# Band gaps computed for crystals that contain oxygen

We calculated the band gaps of 15 crystals that contain oxygen with PBE+D3(BJ), using GPAW, and the results are collected in the following table. These calculations were performed on structures relaxed earlier with r2SCAN. Only the mean atomic mass is taken directly from the formula rather than from the calculations.

| crystal | structure | band gap (eV) | mean atomic mass (u) |
|---|---|---|---|
| MgCdO2 | P4/mmm | 0.4 | 42 |
| Bi2O3 | P-4b2 | 0.5 | 93 |
| MgZn2CdO4 | C2 | 1.0 | 41 |
| Bi2O3 | P-3m1 | 1.1 | 93 |
| Mg3CdO4 | Pm-3m | 1.2 | 31 |
| In2O3 | R-3c | 1.2 | 56 |
| SiGeP2O | P2_1 | 1.3 | 36 |
| MgSb2O6 | P4_2/mnm | 1.3 | 40 |
| MgSiO3 | Cm | 1.6 | 20 |
| Bi2O3 | P2_1/c | 2.3 | 93 |
| Mg2ZnO3 | C2/m | 2.7 | 27 |
| GeSe2O6 | P2_1/c | 4.1 | 36 |
| Si2GeO6 | C222 | 4.8 | 25 |
| SiO2 | I-42d | 6.8 | 20 |
| BPO4 | P3_121 | 7.5 | 18 |

As a rule, though not without exceptions, crystals whose band gap is larger have a lower mean atomic mass. One departure from the trend involves Bi2O3 (P2_1/c) and Mg3CdO4: Bi2O3 (P2_1/c) has the larger band gap of the two (2.3 eV versus 1.2 eV) but the higher mean atomic mass (93 u versus 31 u).